The following table collects calculated values of the electron affinity, surface energy, minimum direct gap and ionisation energy for 12 films that contain zinc. Each value was obtained with PBEsol, as implemented in VASP.

```
crystal	crystal structure	film	electron affinity (eV)	surface energy (J/m²)	minimum direct gap (eV)	ionisation energy (eV)
Zn5SeS4(010)	Cm	5.7 Å	3.698	0.527	2.4	5.9
MgZn2Cd2Te5(010)	Imm2	4.5 Å	3.366	0.264	2.1	5.4
Zn2SeS(11-20)	P3m1	5.8 Å	3.512	0.426	2.6	6.1
Mg2ZnCdO4(11-20)	R-3m	7.7 Å	4.208	1.732	0.5	4.7
Zn3Hg2Te5(100)	I-4m2	8.8 Å	4.016	0.255	0.9	4.9
MgZnCd2S4(11-20)	P3m1	8.0 Å	3.919	0.412	2.2	6.2
Zn2HgTe2Se(100)	Imm2	8.6 Å	4.078	0.258	1.1	5.2
ZnSiN2(11-20)	P3m1	7.6 Å	4.153	1.207	1.1	5.2
ZnCl2(010)	Pna2_1	15.6 Å	3.994	0.268	3.5	7.5
Zn4HgS5(11-20)	R3m	5.8 Å	3.959	0.452	2.0	5.9
ZnF2(001)	rutile	7.8 Å	4.043	0.760	3.6	7.5
ZnHgSe2(11-20)	R3m	8.3 Å	4.485	0.232	1.1	5.6
```

The table shows a tendency for the minimum direct gap to grow as the ionisation energy grows. MgZnCd2S4(11-20) and Zn5SeS4(010) run against this tendency. MgZnCd2S4(11-20) has the higher ionisation energy (6.2 eV against 5.9 eV), yet its minimum direct gap is smaller (2.2 eV against 2.4 eV).